# Debye temperature and Young's modulus computed for crystals of space group P4/mmm

Calculated quantities: Debye temperature and Young's modulus. Set: 11 crystals of space group P4/mmm. Method: MACE-MPA-0. Program: MACE.

| crystal | elastic Debye temperature (K) | Young's modulus (GPa) |
|---|---|---|
| Ca2TiRuO6 | 568 | 182.02 |
| Al2GaCo3 | 556 | 261.10 |
| Mn2TeSe | 254 | 69.35 |
| BaGe2PbO6 | 479 | 226.31 |
| CoCu | 414 | 183.26 |
| Ba3Hf2SnO9 | 464 | 228.13 |
| AlGaFe2 | 425 | 158.93 |
| CrIr | 473 | 427.81 |
| ZrTiPb2O6 | 440 | 204.55 |
| CaMgHf2P4 | 389 | 146.01 |
| NaSb | 211 | 42.10 |

Of all entries, CrIr has the highest Young's modulus, 427.81 GPa, and NaSb the lowest, 42.10 GPa. On the whole, Young's modulus follows Debye temperature. Entries with a higher Debye temperature mostly show a higher Young's modulus. Compare Ca2TiRuO6 (Debye temperature 568 K, Young's modulus 182.02 GPa) with Ba3Hf2SnO9 (Debye temperature 464 K, Young's modulus 228.13 GPa). Here the crystal with the higher Debye temperature has the lower Young's modulus. A close match in Debye temperature between BaGe2PbO6 and CrIr (479 K, 473 K) is accompanied by a clear difference in Young's modulus (226.31 GPa, 427.81 GPa).